# Fermi velocity and volume per atom for a set of crystals of space group P4/mmm

The Fermi velocity and volume per atom of 9 crystals of space group P4/mmm were computed with r2SCAN in VASP 6.6.1. The table collects the results.

| crystal | mean Fermi velocity (×10⁵ m/s) | volume per atom (Å³) |
|---|---|---|
| TiIrRu2 | 3.71 | 14.39 |
| IrRuSi2 | 3.81 | 12.86 |
| FeNiPt2 | 4.35 | 13.53 |
| NbTeF2 | 4.49 | 22.40 |
| HfTaMo2 | 4.80 | 17.38 |
| VMoC2 | 5.67 | 9.72 |
| NbRh | 6.33 | 15.63 |
| Al2NiPt | 7.94 | 13.07 |
| CdPtS2 | 9.60 | 17.91 |

Across the table, the Fermi velocity does not predict the volume per atom in any clear way.